## Crystals that contain tantalum: effective hole mass and minimum direct gap

Below are the effective hole mass and minimum direct gap of 6 crystals that contain tantalum. They were calculated with SIESTA, using optB88-vdW. All structures used here had been relaxed beforehand with PBEsol. The mean atomic mass required no calculation. It was determined from the formula of each crystal.

```
crystal,mean atomic mass (u),hole mass (mₑ),minimum direct gap (eV)
Li2TaNbO6 (R-3),38,1.7,2.972
NaLiTa2O6 (R3),49,2.6,3.299
Y3TaO7 (Cmcm),51,1.8,3.534
Ta3VO10 (Pm),54,3.2,1.544
Ta3SbO10 (Pmm2),59,2.0,1.651
Ba2ScTaO6 (Pmm2),60,1.7,1.288
```

Comparing minimum direct gap with effective hole mass for these crystals gave no clear tendency in either direction.

Some of these crystals exist only on paper, and calculations of this kind did not establish whether all of them can be made.